Substitution energy and change in volume per atom across tantalum-doped crystals

For 13 tantalum-doped crystals, the substitution energy and change in volume per atom were calculated with PET-OMAD-S. The calculations were run in UPET 0.3.1, and the results are collected in the table below.

```json
[
  {"crystal": "ReMoO6", "crystal structure": "P4mm", "defect": "Ta-doped, cell of 32 atoms", "substitution energy (eV)": -2.2, "change in volume (%)": 1.301},
  {"crystal": "Li2IrReO6", "crystal structure": "R3", "defect": "Ta-doped, cell of 40 atoms", "substitution energy (eV)": -3.6, "change in volume (%)": 1.002},
  {"crystal": "WSi2", "crystal structure": "I4/mmm", "defect": "Ta-doped, cell of 27 atoms", "substitution energy (eV)": -0.1, "change in volume (%)": 0.786},
  {"crystal": "Ti3VSi8", "crystal structure": "C222", "defect": "Ta-doped, cell of 24 atoms", "substitution energy (eV)": 0.3, "change in volume (%)": 0.546},
  {"crystal": "Pt2W", "crystal structure": "Immm", "defect": "Ta-doped, cell of 27 atoms", "substitution energy (eV)": -1.3, "change in volume (%)": 0.442},
  {"crystal": "Nb3In", "crystal structure": "Pm-3n", "defect": "Ta-doped, cell of 32 atoms", "substitution energy (eV)": 0.1, "change in volume (%)": -0.024},
  {"crystal": "Nb2PC", "crystal structure": "P6_3/mmc", "defect": "Ta-doped, cell of 32 atoms", "substitution energy (eV)": 0.0, "change in volume (%)": -0.028},
  {"crystal": "YNbN2", "crystal structure": "P6_3/mmc", "defect": "Ta-doped, cell of 32 atoms", "substitution energy (eV)": -0.1, "change in volume (%)": -0.062},
  {"crystal": "Ba2Nb5O9", "crystal structure": "P4/mmm", "defect": "Ta-doped, cell of 32 atoms", "substitution energy (eV)": -0.1, "change in volume (%)": -0.111},
  {"crystal": "Hf5Sb4", "crystal structure": "P6_3/mcm", "defect": "Ta-doped, cell of 36 atoms", "substitution energy (eV)": 1.1, "change in volume (%)": -0.497},
  {"crystal": "ZrHfN2", "crystal structure": "P4/mmm", "defect": "Ta-doped, cell of 32 atoms", "substitution energy (eV)": 1.7, "change in volume (%)": -0.542},
  {"crystal": "Zr6In2Co", "crystal structure": "P-62m", "defect": "Ta-doped, cell of 27 atoms", "substitution energy (eV)": 0.8, "change in volume (%)": -1.070},
  {"crystal": "YB2C2", "crystal structure": "P4/mbm", "defect": "Ta-doped, cell of 40 atoms", "substitution energy (eV)": 3.7, "change in volume (%)": -2.313}
]
```

The substitution energy ranges from -3.6 eV for Ta-doped Li2IrReO6 to 3.7 eV for Ta-doped YB2C2. The table shows a tendency for the change in volume per atom to decrease as the substitution energy increases. Ta-doped Ti3VSi8 and Ta-doped YNbN2 run against this tendency. Ta-doped Ti3VSi8 has the higher substitution energy (0.3 eV against -0.1 eV), yet its change in volume per atom is larger (0.546 % against -0.062 %). Ta-doped Nb3In and Ta-doped Ba2Nb5O9 likewise do not follow the tendency. With 0.1 eV, Ta-doped Nb3In has a higher substitution energy than Ta-doped Ba2Nb5O9, which reaches -0.1 eV. The change in volume per atom of Ta-doped Nb3In is nonetheless larger, at -0.024 % against -0.111 %. Averaged over the 3 crystals that contain oxygen, the substitution energy is -2.0 eV. The remaining crystals average 0.6 eV.

The defect energies are for neutral defects. They refer to atoms exchanged with the pure elements.